We calculate the volume per atom, maximum zone-centre phonon frequency without LO shift and minimum direct gap of 16 crystals that contain zinc. We use PBE+D3 and run the calculations in SIESTA. The table below shows the results.

```
crystal,structure,volume per atom (Å³),"max. phonon at Γ, no LO shift (cm⁻¹)",minimum direct gap (eV)
Zn2TeSe,P3m1,26.42,213.3,0.6
Zn4TeSe3,P-43m,24.04,217.2,1.3
ZnHgSe2,P3m1,25.73,228.2,0.2
ZnSe,P6_222,21.06,247.8,1.0
MgZnHgTe3,P3m1,32.77,269.1,0.7
Mg5ZnSe6,P4/mmm,20.35,269.5,1.1
ZnCd3S4,P-43m,23.39,310.5,1.5
MgZnSe2,R3m,24.83,312.8,1.8
Zn7Se2S5,I-4m2,20.90,336.1,1.9
ZnS,P6_222,18.06,338.9,2.0
MgZn3Se2S2,P3m1,21.83,391.3,1.7
ZnO,zinc blende,12.15,399.2,0.9
ZnO,wurtzite,12.27,527.7,1.0
LiZnN,half-Heusler,9.65,530.7,0.7
MgZnCdO3,P3m1,13.58,587.6,0.6
MgZnO2,Cmmm,12.73,589.5,2.1
```

The volume per atom of MgZnHgTe3 is 32.77 Å³. This is the largest value here. The smallest value belongs to LiZnN, at 9.65 Å³. The table shows a trend. The maximum zone-centre phonon frequency without LO shift is usually lower in crystals whose volume per atom is larger. An exception is MgZnSe2 against ZnSe. Its volume per atom is larger (24.83 Å³ against 21.06 Å³), yet its maximum zone-centre phonon frequency without LO shift is higher (312.8 cm⁻¹ against 247.8 cm⁻¹). The mean volume per atom is 12.68 Å³ for the 4 crystals that contain oxygen and 22.42 Å³ for all others.